**Degree of spin polarisation near the Fermi level, density of states near the Fermi level and net spin moment per atom across crystals of four elements**

Calculations with LDA in SIESTA 5.4.2 supplied the degree of spin polarisation near the Fermi level, density of states near the Fermi level and net spin moment per atom for the 9 crystals of four elements listed here. The atomic positions and cell shapes come from a prior relaxation at the r2SCAN level. The column for mean atomic mass stands apart from the others, since it is obtained from the formula alone.

| crystal | structure | degree of spin polarisation (%) | DOS within 0.2 eV of the Fermi level (states/eV per atom) | net moment per atom (μB) | mean atomic mass (u) |
|---|---|---|---|---|---|
| HfCoPtSi2 | Cmme | 9.06 | 0.61 | 0.061 | 97.7 |
| HfCoIrSi2 | Cmme | 2.19 | 0.47 | 0.042 | 97.2 |
| CoNi2Ir3Si3 | P3m1 | 5.51 | 0.90 | 0.079 | 93.0 |
| CoCu2PbSe4 | I-42m | 27.42 | 0.70 | 0.293 | 88.6 |
| CaFeSbF | P4/nmm | 25.95 | 0.30 | 0.633 | 59.2 |
| Hf2ZnCuO6 | R3 | 99.01 | 0.42 | 0.100 | 58.2 |
| SrHfFe2O6 | R32 | 40.04 | 0.61 | 0.682 | 47.4 |
| Nb2CrCN2 | Imm2 | 21.86 | 0.49 | 0.342 | 46.3 |
| Sr2TiCrO6 | Fm-3m | 99.70 | 0.35 | 0.200 | 37.1 |

The highest degree of spin polarisation near the Fermi level in the table belongs to Sr2TiCrO6 (99.70 %), the lowest to HfCoIrSi2 (2.19 %). As a rule, though not without exceptions, the mean atomic mass falls as the degree of spin polarisation near the Fermi level rises. One departure from the rule concerns CoCu2PbSe4 and Nb2CrCN2. Although CoCu2PbSe4 has the higher degree of spin polarisation near the Fermi level (27.42 %, compared with 21.86 %), its mean atomic mass of 88.6 u is higher than the 46.3 u of Nb2CrCN2. Those 3 crystals that contain oxygen average 79.58 % in degree of spin polarisation near the Fermi level, while the remaining ones average 15.33 %.